### Calculated mean nearest-neighbour distance and band gap for crystals of space group P-42_1m

Below are 9 crystals of space group P-42_1m with their mean nearest-neighbour distance and band gap, each calculated with r2SCAN using the unnamed code.

```
crystal,mean nearest-neighbour distance (Å),band gap (eV)
HfTiO4,1.9751,2.7
SrCaZrTiO6,2.0969,2.5
GeSnO4,1.9194,1.8
YAgS2,2.6362,1.6
ScAgS2,2.5513,1.0
GeSnS4,2.3737,0.0
GeSnSe4,2.5523,0.0
TaWO4,1.9910,0.0
IrRuO4,1.9470,0.0
```

The mean nearest-neighbour distance ranges from 1.9194 Å for GeSnO4 to 2.6362 Å for YAgS2. Mean nearest-neighbour distance and band gap show no clear relation in this table. For HfTiO4 and IrRuO4, the mean nearest-neighbour distance is close (1.9751 Å, 1.9470 Å), while the band gap is not (2.7 eV, 0.0 eV).